# Formation energy and band gap of crystals of space group P4/mmm that contain fluorine, calculated

The table gives formation energy and band gap of 9 crystals of space group P4/mmm that contain fluorine. These are calculated values, obtained with LDA in VASP. Note on the mass column: it is taken from the formula and was not calculated.

```
crystal    formation energy (eV/atom)  mean atomic mass (u)  band gap (eV)
CdNiF4                        -1.8686                    41            0.0
CdCuF4                        -1.8528                    42            0.0
CdFeF4                        -2.1016                    41            0.0
Mg2SnPF3                      -1.8520                    36            0.0
CdCoF4                        -1.9960                    41            0.8
CsPbBr2F                      -1.8884                   104            1.4
RbNaPb2F6                     -2.4909                    64            2.5
ScHF2                         -2.8658                    21            2.7
YInF6                         -3.4745                    40            4.5
```

For crystals that contain cadmium (4 of them), the average band gap is 0.2 eV. For the others it is 2.2 eV. Crystals with a higher formation energy mostly have a smaller band gap. CsPbBr2F and CdFeF4 go against this. CsPbBr2F has the higher formation energy (-1.8884 eV/atom against -2.1016 eV/atom), yet its band gap is larger: 1.4 eV against 0.0 eV.